Computed values of transverse speed of sound and elastic constant C13 in crystals that contain cadmium

The workflow computed transverse speed of sound and elastic constant C13 for 12 crystals that contain cadmium. It used Stillinger-Weber as the method and LAMMPS 22 Jul 2025 as the program. The results are collected in the following table. These calculations do not show whether all of the crystals can be made. Some of them exist only on paper.

| crystal | transverse speed of sound (km/s) | C13 (GPa) |
|---|---|---|
| Zn5CdSe4S2 (R3) | 2.611 | 49.23 |
| CdHgS2 (P6_3mc) | 2.272 | 39.90 |
| Cd4TeS3 (P-4m2) | 2.511 | 38.81 |
| CdS (P6_3mc) | 2.938 | 30.01 |
| Cd3Se2S (I-4m2) | 2.504 | 37.16 |
| Cd2SeS (I-42d) | 2.603 | 37.27 |
| Zn4Cd4Te5S3 (P3m1) | 2.110 | 41.13 |
| ZnCd5Se4S2 (R3) | 2.509 | 33.53 |
| Cd3HgTe3S (R3m) | 1.838 | 30.40 |
| Zn2CdTe2Se (I-4m2) | 2.049 | 45.97 |
| ZnCdTe2 (I-42d) | 1.874 | 38.07 |
| ZnCd3Se3S (R3m) | 2.478 | 34.90 |

The highest transverse speed of sound in the table is that of CdS, 2.938 km/s. The lowest is that of Cd3HgTe3S, 1.838 km/s. In this table, the transverse speed of sound and the elastic constant C13 show no clear relation. The 5 crystals that contain tellurium have a mean transverse speed of sound of 2.076 km/s. The other crystals have a mean transverse speed of sound of 2.559 km/s. The transverse speed of sound is almost equal for Zn5CdSe4S2 (2.611 km/s) and Cd2SeS (2.603 km/s). The elastic constant C13, however, is 49.23 GPa for the first and 37.27 GPa for the second.